## Crystals of space group R-3m: elastic constant C12, minimum optical phonon frequency, elastic constant C11 and elastic constant C44

The table lists the elastic constant C12, minimum optical phonon frequency, elastic constant C11 and elastic constant C44 of 8 crystals of space group R-3m, calculated with PET-OMat-S in UPET 0.3.1.

```
crystal	C12 (GPa)	min. optical phonon at Γ (cm⁻¹)	C11 (GPa)	C44 (GPa)
AuIrTe2	46.09	56	107.91	12
CoCu3	119.20	84	261.83	48
FeNi2Pt	146.19	72	337.82	67
Li6ZnAg	17.79	64	42.19	7
Ti3Co4Rh	158.82	114	283.55	52
AlAgO2	75.28	104	282.34	26
FeCoNi6	148.75	82	313.58	20
BaAlAg2	35.83	55	79.45	9
```

- A higher elastic constant C12 mostly goes with a higher minimum optical phonon frequency.
- FeNi2Pt and AlAgO2 do not follow this: FeNi2Pt has the higher elastic constant C12 (146.19 GPa against 75.28 GPa), but its minimum optical phonon frequency is lower (72 cm⁻¹ against 104 cm⁻¹).
- The mean minimum optical phonon frequency is 93 cm⁻¹ for the 3 crystals that contain cobalt and 70 cm⁻¹ for all others.